# Calculated surface energy and mean nearest-neighbour distance of films with (11-20) faces that contain vanadium

The table lists the surface energy and mean nearest-neighbour distance of 15 films with (11-20) faces that contain vanadium. All values come from calculations with PET-OMat-S in UPET.

| crystal | crystal structure | film | surface energy (J/m²) | mean nearest-neighbour distance (Å) |
|---|---|---|---|---|
| Sc2V(11-20) | P-6m2 | 4.7 Å | 1.1 | 2.70 |
| NbVC2(11-20) | P-6m2 | 9.1 Å | 2.7 | 1.98 |
| VSiC2(11-20) | P3m1 | 6.3 Å | 2.2 | 1.85 |
| CaV2As2(11-20) | P-3m1 | 3.9 Å | 1.1 | 2.49 |
| V2MnCoSb2(11-20) | R3m | 4.1 Å | 1.4 | 2.35 |
| VAlC2(11-20) | P6_3mc | 4.9 Å | 2.0 | 1.87 |
| VMnC2(11-20) | P-6m2 | 6.7 Å | 3.1 | 1.94 |
| VInC2(11-20) | R3m | 6.8 Å | 1.4 | 1.92 |
| V2PC(11-20) | P6_3/mmc | 4.6 Å | 2.4 | 2.08 |
| VGe2Sb(11-20) | R3m | 5.4 Å | 0.6 | 2.53 |
| VN(11-20) | WC type | 6.9 Å | 3.1 | 1.99 |
| VCoNiSi3(11-20) | R3m | 5.7 Å | 1.9 | 2.30 |
| VMnBi2(11-20) | P-3m1 | 4.2 Å | 0.5 | 2.81 |
| ZrV2CN2(11-20) | P3m1 | 4.5 Å | 2.2 | 1.99 |
| NbVN2(11-20) | P-6m2 | 8.6 Å | 2.1 | 2.03 |

Crystals with a larger mean nearest-neighbour distance tend to have a lower surface energy, though not in every case. Against the trend, the surface energy of V2PC(11-20) is higher than that of VInC2(11-20), 2.4 J/m² against 1.4 J/m², although its mean nearest-neighbour distance is larger, 2.08 Å against 1.92 Å. Another exception appears with VAlC2(11-20) and VN(11-20). Although VN(11-20) has the larger mean nearest-neighbour distance, 1.99 Å compared with 1.87 Å for VAlC2(11-20), its surface energy of 3.1 J/m² is higher than that of VAlC2(11-20), which is 2.0 J/m². The mean nearest-neighbour distance hardly differs between VMnC2(11-20) and VInC2(11-20), at 1.94 Å and 1.92 Å, while the surface energy differs clearly, at 3.1 J/m² and 1.4 J/m².